The following table gathers calculated density of states near the Fermi level, surface energy, net spin moment per atom and mean nearest-neighbour distance for 8 films that contain platinum. The calculations were performed in VASP 6.6.1 at the PBEsol level.

| crystal | crystal structure | film | DOS within 0.2 eV of the Fermi level (states/eV per atom) | surface energy (J/m²) | net moment per atom (μB) | mean nearest-neighbour distance (Å) |
|---|---|---|---|---|---|---|
| CoCuPt(11-20) | P3m1 | 6.6 Å | 1.1 | 2.194 | 0.729 | 2.433 |
| Fe3Pt(111) | Cu3Au type | 10.6 Å | 1.2 | 2.257 | 2.123 | 2.576 |
| Ni4Pt(100) | C2/m | 7.2 Å | 1.7 | 2.310 | 0.620 | 2.410 |
| DyPtBi(110) | half-Heusler | 4.7 Å | 2.4 | 0.973 | 1.595 | 2.709 |
| MnAlPt(11-20) | P6_3/mmc | 6.4 Å | 0.8 | 1.883 | 1.237 | 2.530 |
| Ni3Pt2(001) | C2/m | 12.4 Å | 1.5 | 2.477 | 0.560 | 2.498 |
| FeNi2Pt(110) | Imma | 6.3 Å | 1.0 | 2.111 | 1.192 | 2.495 |
| NiPt(11-20) | WC type | 8.0 Å | 1.6 | 2.282 | 0.591 | 2.477 |

The net spin moment per atom ranges from 0.560 μB for Ni3Pt2(001) to 2.123 μB for Fe3Pt(111). On the whole, crystals with a higher surface energy have a smaller net spin moment per atom, though the tendency is not without exceptions. Compare Fe3Pt(111) with MnAlPt(11-20). With 2.257 J/m² against 1.883 J/m², Fe3Pt(111) has a higher surface energy, yet its net spin moment per atom of 2.123 μB is larger than the 1.237 μB of MnAlPt(11-20). Averaged over the 4 crystals that contain nickel, the net spin moment per atom is 0.741 μB, compared with 1.421 μB for the others.